### Calculated shear modulus, elastic constant C33 and mean nearest-neighbour distance for crystals of space group P4/mmm

This section reports calculated values of the shear modulus, elastic constant C33 and mean nearest-neighbour distance for 13 crystals of space group P4/mmm. All calculations were carried out in UPET 0.3.1 at the PET-OMat-S level.

```
crystal	shear modulus (GPa)	C33 (GPa)	mean nearest-neighbour distance (Å)
NbWC2	162.8	648.75	2.22
VW2MoSi8	153.8	433.35	2.58
WMo3	121.4	454.69	2.74
Y3InN4	102.1	276.62	2.39
Co2NiRh	98.4	176.97	2.51
La3MnAl2O9	97.1	217.16	2.07
RbYV2O6	87.8	373.12	2.09
Fe6CoNi	76.7	215.36	2.46
Ti2MnFe	74.2	317.20	2.57
ZnAgPt2	47.2	184.65	2.71
Sc2Ga8Cu	30.7	120.44	2.72
MnCuTe2	19.7	113.81	2.80
Rb2InAuI6	7.5	28.27	3.17
```

The shear modulus ranges from 7.5 GPa for Rb2InAuI6 to 162.8 GPa for NbWC2. Ordering the crystals by shear modulus shows that the elastic constant C33 mostly follows. Those with a higher shear modulus usually have a higher elastic constant C33.

Against this tendency, Co2NiRh has a higher shear modulus than Ti2MnFe (98.4 GPa and 74.2 GPa) but a lower elastic constant C33 (176.97 GPa and 317.20 GPa). Separating out the 3 crystals that contain tungsten gives a mean shear modulus of 146.0 GPa for this subset and 64.1 GPa for the others. It should be kept in mind that not every crystal considered here is known to be synthesisable. Some exist only as calculated structures.